## Minimum direct gaps for a set of crystals that contain selenium

For 16 crystals that contain selenium, we calculated minimum direct gaps with HSE06, using VASP. The results are given in the following table. Before these calculations, all structures were relaxed with rev-vdW-DF2. Unlike the other columns, the mean atomic mass is taken from the formula and not from the calculations.

| crystal | structure | minimum direct gap (eV) | mean atomic mass (u) |
|---|---|---|---|
| CrCu2Se4 | P-42m | 0.9 | 70.71 |
| Sn4TeSe2S | Pm | 1.1 | 99.06 |
| W3MoTe4Se4 | P3m1 | 0.9 | 122.81 |
| Ge8Se7S | Pm | 1.2 | 72.87 |
| MoTeSe | P6_3mc | 1.7 | 100.84 |
| Sc2Pb2Se5 | P-3m1 | 1.5 | 99.91 |
| HfSe2 | CdI2 type | 2.2 | 112.14 |
| MoTeSe | P-6m2 | 1.5 | 100.84 |
| Pb8Se5S3 | Pm | 0.8 | 134.29 |
| Ge4TeSe2S | Pm | 1.1 | 76.02 |
| Mo4Te6SeS | P3m1 | 0.3 | 105.04 |
| WMoTe2Se2 | P3m1 | 0.9 | 115.49 |
| CdPSe3 | R-3 | 2.3 | 76.06 |
| W4Te2Se3S3 | P3m1 | 1.2 | 110.30 |
| Ge3SnTeSe3 | Pm | 1.0 | 87.64 |
| MoSe3 | Pnma | 0.6 | 83.22 |

The minimum direct gap does not follow the mean atomic mass in any evident way for this set of crystals. A similar mean atomic mass does not imply a similar minimum direct gap here. For Ge4TeSe2S the mean atomic mass is 76.02 u and the minimum direct gap 1.1 eV, for CdPSe3 the mean atomic mass is 76.06 u and the minimum direct gap 2.3 eV. The largest minimum direct gap in the table belongs to CdPSe3, at 2.3 eV, and the smallest to Mo4Te6SeS, at 0.3 eV.